**The density and volume per atom of elemental crystals**

Using the unnamed code, the density and volume per atom of 12 elemental crystals were calculated with revPBE+D3(BJ). The results are set out in the table below.

```
crystal  structure  density (g/cm³)  volume per atom (Å³)
Hf             hcp            13.65                 21.72
Ni             hcp             9.35                 10.42
In          I4/mmm             7.42                 25.68
In             hcp             7.40                 25.76
Zr             hcp             6.86                 22.09
Ge          P6/mmm             6.64                 18.16
Ge         diamond             5.27                 22.89
Ti             hcp             4.95                 16.07
Y              fcc             4.56                 32.36
Al             fcc             2.90                 15.45
Mg             hcp             1.90                 21.27
Rb             bcc             1.58                 89.56
```

The density ranges from 1.58 g/cm³ for Rb to 13.65 g/cm³ for Hf. The volume per atom and the density of these crystals do not appear to be related in any clear way. To obtain the density, divide the mean atomic mass in u by the volume per atom in Å³, then multiply by 1.6605 to convert to g/cm³. Compare Hf and Zr. Their volume per atom is almost equal, at 21.72 Å³ and 22.09 Å³, whereas the density is 13.65 g/cm³ for the one and 6.86 g/cm³ for the other.